## Crystals of two elements: mean nearest-neighbour distance and density

Mean nearest-neighbour distance and density of 16 crystals of two elements, from PET-MAD-S 1.6 calculations in UPET. Mean atomic mass comes from the formula alone.

```json
[
  {"crystal": "Na2O (rutile)", "mean atomic mass (u)": 20.7, "mean nearest-neighbour distance (Å)": 2.27, "density (g/cm³)": 2.1},
  {"crystal": "MgO (wurtzite)", "mean atomic mass (u)": 20.2, "mean nearest-neighbour distance (Å)": 1.97, "density (g/cm³)": 2.8},
  {"crystal": "NaI (CsCl type)", "mean atomic mass (u)": 74.9, "mean nearest-neighbour distance (Å)": 3.47, "density (g/cm³)": 3.9},
  {"crystal": "TiSi (I-4m2)", "mean atomic mass (u)": 38.0, "mean nearest-neighbour distance (Å)": 2.52, "density (g/cm³)": 4.0},
  {"crystal": "GaP (R-3m)", "mean atomic mass (u)": 50.3, "mean nearest-neighbour distance (Å)": 2.29, "density (g/cm³)": 4.1},
  {"crystal": "Si3Ge7 (R3m)", "mean atomic mass (u)": 59.3, "mean nearest-neighbour distance (Å)": 2.41, "density (g/cm³)": 4.5},
  {"crystal": "AlCu (P2_1/m)", "mean atomic mass (u)": 45.3, "mean nearest-neighbour distance (Å)": 2.51, "density (g/cm³)": 5.6},
  {"crystal": "MoP2 (C2/m)", "mean atomic mass (u)": 52.6, "mean nearest-neighbour distance (Å)": 2.40, "density (g/cm³)": 5.9},
  {"crystal": "AgSe (zinc blende)", "mean atomic mass (u)": 93.4, "mean nearest-neighbour distance (Å)": 2.55, "density (g/cm³)": 6.0},
  {"crystal": "Ti2Rh (I4/mcm)", "mean atomic mass (u)": 66.2, "mean nearest-neighbour distance (Å)": 2.63, "density (g/cm³)": 6.8},
  {"crystal": "AlAg (Pbcm)", "mean atomic mass (u)": 67.4, "mean nearest-neighbour distance (Å)": 2.73, "density (g/cm³)": 6.8},
  {"crystal": "Ge2Sn3 (P4/mbm)", "mean atomic mass (u)": 100.3, "mean nearest-neighbour distance (Å)": 3.00, "density (g/cm³)": 6.9},
  {"crystal": "In2O3 (Pbcn)", "mean atomic mass (u)": 55.5, "mean nearest-neighbour distance (Å)": 2.14, "density (g/cm³)": 7.5},
  {"crystal": "TiMo2 (I4/mmm)", "mean atomic mass (u)": 79.9, "mean nearest-neighbour distance (Å)": 2.71, "density (g/cm³)": 8.3},
  {"crystal": "CuRh (P-3m1)", "mean atomic mass (u)": 83.2, "mean nearest-neighbour distance (Å)": 2.58, "density (g/cm³)": 10.7},
  {"crystal": "Ta5W3 (P2/m)", "mean atomic mass (u)": 182.0, "mean nearest-neighbour distance (Å)": 2.77, "density (g/cm³)": 17.6}
]
```

On the whole, the higher the mean atomic mass, the larger the mean nearest-neighbour distance. Against the trend, AgSe has a higher mean atomic mass than AlAg, 93.4 u against 67.4 u, while its mean nearest-neighbour distance of 2.55 Å is smaller than the 2.73 Å of AlAg. NaI has the largest mean nearest-neighbour distance (3.47 Å), and MgO has the smallest mean nearest-neighbour distance (1.97 Å).